### Calculated formation energy and minimum direct gap of crystals that contain cadmium

For 9 crystals that contain cadmium, the table gives formation energy and minimum direct gap as calculated with r2SCAN in GPAW 26.7.0. Only the formula is needed for the mean atomic mass, so this column is not a calculated result.

```
crystal      structure  formation energy (eV/atom)  mean atomic mass (u)  minimum direct gap (eV)
SrCdPF          P4/nmm                      -2.017                 62.50                    1.685
Na4ZnCdS4         I222                      -1.131                 39.80                    2.613
MgZn2CdS4         Amm2                      -1.107                 49.46                    2.403
Mg3CdTe2Se2       Pmmm                      -0.989                 74.81                    0.798
Zn2CdSeS2         P3m1                      -0.851                 64.38                    1.193
Cd5PbSe3S3        P3m1                      -0.716                 91.86                    1.325
ZnCd3TeSe2S       Amm2                      -0.671                 90.03                    0.396
CdTe            P6_422                      -0.466                120.00                    0.738
NaCdSb          P4/nmm                      -0.425                 85.72                    0.471
```

At the top of the range, Na4ZnCdS4 reaches a minimum direct gap of 2.613 eV. At the bottom stands ZnCd3TeSe2S with 0.396 eV. The formation energy and the minimum direct gap tend to move in opposite directions: a crystal whose formation energy is higher usually has a smaller minimum direct gap. Compare Cd5PbSe3S3 with Mg3CdTe2Se2: Cd5PbSe3S3 has the higher formation energy, -0.716 eV/atom against -0.989 eV/atom, and still its minimum direct gap (1.325 eV) is larger than that of Mg3CdTe2Se2 (0.798 eV). For the 3 crystals that contain tellurium, the mean minimum direct gap comes to 0.644 eV. The other crystals give a mean of 1.615 eV.